The table below gives the distance to the site's neighbours and change in volume per atom for 20 point defects in crystals that contain silicon. All values were obtained from PBEsol calculations carried out in the unnamed plane-wave code.

```
crystal      crystal structure                                                            defect  mean distance to neighbours (Å)  change in volume (%)
BaSi2                     Pnma                                        Mo-doped, cell of 24 atoms                           2.5164                 -3.60
Pt2Si                   I4/mmm                                                          3.12% Zn                           2.6923                  0.12
Co3NiSi8                  Cmmm                                                          6.25% Ge                           2.3434                  0.96
Co3IrSi4                    R3                                        Au-doped, cell of 32 atoms                           2.6292                  1.07
TiSiN2O                     Cc                                        Ge-doped, cell of 30 atoms                           1.8143                  1.42
WSi2                    P6_222                                        Sb-doped, cell of 27 atoms                           2.7159                  2.95
SiGe3                     Pmm2  P-doped, −3% biaxial strain in the (100) plane, cell of 64 atoms                           2.3556                  0.02
SiSn6O8                  F-43m                                                          8.33% Bi                           2.1675                 -0.91
NiSi2                 fluorite                                        Fe-doped, cell of 48 atoms                           2.2997                 -0.52
Si7C                      Pmm2                                        Al-doped, cell of 32 atoms                           2.4340                  4.43
CuAgHgSiSe4                I-4                                        Zn-doped, cell of 32 atoms                           2.5287                 -1.41
SiGe                        Cm                 16.7% As, −1% biaxial strain in the (10-10) plane                           2.4364                  0.81
Ti2SiGe                   C2/m                                        Ga-doped, cell of 28 atoms                           2.7902                  0.19
CoCuSi2                 Pmc2_1                                                          12.5% Pt                           2.4375                  2.01
Si3Ge                     P3m1                                                           11.1% P                           2.3121                 -1.13
TaSi4C5                    R3m                                                              5% B                           1.9495                  1.04
Si2Ge3Sn                  P3m1                                        In-doped, cell of 48 atoms                           2.5748                 -0.43
SiC                       C2/m                                         P-doped, cell of 72 atoms                           1.8863                 -0.43
Si5Ge5Pb2                 P3m1                                        Sb-doped, cell of 36 atoms                           2.5405                 -0.03
Si4SnC5                     Cm                                        Al-doped, cell of 50 atoms                           2.0175                 -1.18
```

No systematic correlation between the distance to the site's neighbours and the change in volume per atom is apparent in these data. A comparison of Mo-doped BaSi2 and Sb-doped Si5Ge5Pb2 reveals a clear difference in change in volume per atom (-3.60 % and -0.03 %) despite nearly equal values of the distance to the site's neighbours (2.5164 Å and 2.5405 Å). Values of the change in volume per atom span the interval between -3.60 %, found for Mo-doped BaSi2, and 4.43 %, found for Al-doped Si7C.